### Computed band gaps in crystals that contain vanadium

For 8 crystals that contain vanadium, the band gaps were calculated with HSE06+D3(BJ) in the unnamed code, and the results are collected in the table. The crystal structures had been relaxed with r2SCAN before these calculations. The column for mean atomic mass is derived from the formula rather than from the calculations.

\begin{tabular}{lrrr}
\hline
crystal & structure & mean atomic mass (u) & band gap (eV) \\
\hline
Na3VO4 & I-42m & 22.99 & 5.58 \\
K3VO4 & I-42m & 29.03 & 5.19 \\
V2O5 & Pmmn & 25.98 & 3.42 \\
VAg3O4 & I-42m & 54.82 & 2.02 \\
VCu3O4 & I-42m & 38.20 & 1.80 \\
NbVO4 & P2\_1 & 34.64 & 1.65 \\
NbVSe4 & P2\_1/c & 76.62 & 0.00 \\
NbVS4 & P2\_1/c & 45.35 & 0.00 \\
\hline
\end{tabular}

Taking the 3 crystals that contain niobium as a group, their mean band gap is 0.55 eV. The remaining crystals average 3.60 eV. As a rule, a larger band gap goes with a lower mean atomic mass, though the pattern is not strict. VAg3O4 and NbVO4 go against this tendency. The band gap of VAg3O4 is larger (2.02 eV against 1.65 eV), while its mean atomic mass is higher: 54.82 u against 34.64 u.